A table of oxygen-doped crystals that contain nitrogen with substitution energy and maximum gap near the Fermi level

The table below has 10 oxygen-doped crystals that contain nitrogen in it. The columns are substitution energy and maximum gap near the Fermi level. None of it is measured. It all comes from PBEsol runs in GPAW 26.7.0.

| crystal | crystal structure | defect | substitution energy (eV) | max. gap near the Fermi level (eV) |
|---|---|---|---|---|
| ScIn3N4 | P-43m | O-doped, cell of 32 atoms | -2.582 | 0.9 |
| Al2InN3 | P6_3mc | O-doped, cell of 36 atoms | -2.043 | 0.6 |
| Mg4HfN4 | P-43m | O-doped, cell of 36 atoms | -1.806 | 2.1 |
| InAlN2 | Cm | O-doped, cell of 36 atoms | -1.703 | 0.9 |
| Si2SnN4 | Cc | O-doped, cell of 28 atoms | -1.103 | 1.0 |
| Ge3N4 | P31c | O-doped, cell of 28 atoms | -0.549 | 1.6 |
| Si2GeN4 | P2_1/m | O-doped, cell of 28 atoms | -0.041 | 1.9 |
| AlN | rock salt | O-doped, cell of 32 atoms | 1.026 | 4.2 |
| BN | zinc blende | O-doped, cell of 54 atoms | 2.073 | 4.2 |
| Sr2BBrN2 | R-3m | O-doped, cell of 24 atoms | 2.182 | 2.4 |

Put the substitution energy next to the maximum gap near the Fermi level. Mostly, when one goes up, so does the other. The trend isn't perfect. Compare O-doped Si2SnN4 with O-doped Mg4HfN4. Substitution energy: -1.103 eV and -1.806 eV. Maximum gap near the Fermi level: 1.0 eV and 2.1 eV. So O-doped Si2SnN4 has the higher substitution energy, but its maximum gap near the Fermi level is smaller. There are 3 crystals here that contain indium. On average their substitution energy is -2.109 eV, against 0.255 eV for the remaining ones.

The defects are neutral. Their energies are for atoms exchanged with the pure elements.